# Point defects in crystals that contain magnesium, with calculated maximum gap near the Fermi level and defect formation energy

The table below lists maximum gap near the Fermi level and defect formation energy for 10 point defects in crystals that contain magnesium, calculated with PBEsol in GPAW.

| crystal | crystal structure | defect | max. gap near the Fermi level (eV) | defect formation energy (eV) |
|---|---|---|---|---|
| Mg2Zn4Te3Se3 | P3m1 | Se vacancy (site 2 of 3), cell of 35 atoms | 1.0 | 3.15 |
| MgSiAs2 | I-42d | Mg vacancy, cell of 31 atoms | 1.1 | 3.11 |
| MgTi2CdO6 | R3 | Cd-on-Ti antisite (site 1 of 2), cell of 40 atoms | 2.7 | 9.85 |
| Mg3Sb2 | C2/m | Sb vacancy, −2% biaxial strain in the (10-10) plane, cell of 29 atoms | 0.5 | 1.30 |
| MgZnGe2O6 | R3 | Zn-on-Ge antisite (site 2 of 2), cell of 40 atoms | 2.6 | 4.49 |
| Mg3ZnSe4 | R-3m | Zn vacancy, cell of 31 atoms | 0.8 | 2.40 |
| MgO | wurtzite | H interstitial, cell of 49 atoms | 3.3 | 2.47 |
| CaMg5Te6 | Cm | Mg vacancy (site 3 of 5), cell of 23 atoms | 1.0 | 3.17 |
| Mg2Zn2CdO5 | R3m | Zn interstitial, cell of 31 atoms | 0.4 | 1.62 |
| MgMoH2O5 | P-1 | O vacancy (site 2 of 5), cell of 35 atoms | 2.8 | 5.27 |

A larger maximum gap near the Fermi level mostly goes together with a higher defect formation energy in this table. The H interstitial in MgO and the Zn-on-Ge antisite in MgZnGe2O6 do not follow the tendency. The maximum gap near the Fermi level is 3.3 eV for the H interstitial in MgO and 2.6 eV for the Zn-on-Ge antisite in MgZnGe2O6, so larger for the H interstitial in MgO, while the defect formation energy of the H interstitial in MgO (2.47 eV) is lower than that of the Zn-on-Ge antisite in MgZnGe2O6 (4.49 eV). Among these crystals the defect formation energy is highest for the Cd-on-Ti antisite in MgTi2CdO6 (9.85 eV) and lowest for the Sb vacancy in Mg3Sb2 (1.30 eV).

The defects considered carry no charge, and the pure elements serve as the reference for added or removed atoms.